### Density, minimum direct gap and volume per atom for a set of crystals of space group I4/mmm that contain sulfur

We ran PBEsol calculations in the unnamed plane-wave code for 10 crystals of space group I4/mmm that contain sulfur and report their density, minimum direct gap and volume per atom in the following table. The mean atomic mass is not a result of the calculations. It follows directly from the formula.

| crystal | density (g/cm³) | minimum direct gap (eV) | mean atomic mass (u) | volume per atom (Å³) |
|---|---|---|---|---|
| Zr2Pb3S7 | 5.814 | 0.98 | 86 | 24.48 |
| CaCu2S2 | 4.763 | 0.97 | 46 | 16.13 |
| Mg3Zn2S5 | 3.605 | 1.30 | 36 | 16.76 |
| SrCu2S2 | 5.401 | 1.00 | 56 | 17.14 |
| Pb3Te2S | 8.127 | 0.18 | 151 | 30.95 |
| Pb3SeS2 | 7.949 | 0.15 | 127 | 26.62 |
| Sr2ZnCu2S2O2 | 5.605 | 1.14 | 52 | 15.27 |
| BaCu2S2 | 5.973 | 0.36 | 66 | 18.27 |
| Hf2Pb3S7 | 6.901 | 1.16 | 100 | 24.12 |
| Ba2HfS4 | 5.178 | 0.78 | 83 | 26.64 |

The highest density belongs to Pb3Te2S, at 8.127 g/cm³. The lowest belongs to Mg3Zn2S5, at 3.605 g/cm³. The density and the mean atomic mass broadly follow each other in this table: where one is higher, the other is mostly higher. An example that does not fit is Sr2ZnCu2S2O2, whose density (5.605 g/cm³) is higher than that of Ba2HfS4 (5.178 g/cm³), although its mean atomic mass (52 u) is lower than that of Ba2HfS4 (83 u). Ba2HfS4 is less dense than Sr2ZnCu2S2O2 even though its atoms are heavier. The reason is that they take up more room, with a volume per atom of 26.64 Å³ against 15.27 Å³, and density is the mean atomic mass divided by the volume per atom.